Listed below are the density of states near the Fermi level and work function of 13 films with (10-10) faces. All values were calculated at the r2SCAN level, with VASP 6.6.1 used throughout. The geometries used were obtained from a preceding relaxation with PBEsol.

```
crystal           crystal structure                     film  DOS within 0.2 eV of the Fermi level (states/eV per atom)  work function (eV)
HfNb3N4(10-10)                    –  10 Å, Hf at the surface                                                       0.31               4.010
Pd(10-10)                       hcp                   18.8 Å                                                       2.09               5.176
MnPdGe(10-10)                 P-62m                   10.2 Å                                                       0.35               4.484
Al5Mo(10-10)                 P6_322                    4.2 Å                                                       0.58               4.423
TiN(10-10)                NiAs type                    5.0 Å                                                       0.32               3.503
CsY(10-10)                        –   8 Å, Cs at the surface                                                       1.62               2.270
NbReSi(10-10)                 P-62m                    5.9 Å                                                       0.86               4.487
Fe5Ge3Sn2(10-10)                  –   7 Å, Sn at the surface                                                       0.66               4.388
MnBi(10-10)               NiAs type                   14.6 Å                                                       0.37               4.344
Ta5NbN6(10-10)                P-62m                   13.5 Å                                                       0.29               4.629
Cu5Pt(10-10)                  P-3m1                    4.5 Å                                                       0.40               4.714
Ti3Be2Ga(10-10)               P-3m1                   14.6 Å                                                       0.92               3.542
La(10-10)                       hcp                   12.7 Å                                                       1.73               3.032
```

Of all entries, Pd(10-10) has the largest work function and CsY(10-10) the smallest, with 5.176 eV and 2.270 eV respectively. For the crystals listed, the density of states near the Fermi level does not follow the work function in any evident way.